### Table of formation energy, volume per atom and density for crystals that contain nitrogen

The table below lists the formation energy, volume per atom and density of 11 crystals that contain nitrogen, calculated with rev-vdW-DF2 in VASP.

| crystal | structure | formation energy (eV/atom) | volume per atom (Å³) | density (g/cm³) |
|---|---|---|---|---|
| K4NCl | P-6m2 | −0.2867 | 27.16 | 2.1 |
| Al3B3AsN5 | Cm | −0.6136 | 12.54 | 2.8 |
| GaB5N6 | P-62m | −1.0254 | 9.64 | 3.0 |
| YAl2BN4 | P3m1 | −0.5960 | 9.19 | 4.7 |
| Pd2NCl | P-6m2 | 0.6705 | 17.88 | 6.1 |
| Ta4MoN4Cl4 | P3m1 | −0.5947 | 16.73 | 7.8 |
| AgBiNCl | R3m | 0.0791 | 19.53 | 7.8 |
| MoN | I4/mmm | −0.3235 | 11.56 | 7.9 |
| Ag4NCl | P-6m2 | 0.6270 | 16.82 | 7.9 |
| AgBiHN | R3m | 0.5730 | 15.89 | 8.7 |
| Ta3Nb3CN5 | P4mm | −1.0169 | 10.90 | 11.5 |

As a rule, though with some exceptions, the volume per atom is larger for crystals whose formation energy is higher. Compared with K4NCl, Ag4NCl has a higher formation energy (0.6270 eV/atom versus −0.2867 eV/atom) but a smaller volume per atom (16.82 Å³ versus 27.16 Å³), contrary to the general pattern. The 3 crystals that contain silver have a mean formation energy of 0.4264 eV/atom, compared with −0.4733 eV/atom for the rest. Of the crystals listed, Pd2NCl has the highest formation energy, at 0.6705 eV/atom, and GaB5N6 has the lowest, at −1.0254 eV/atom.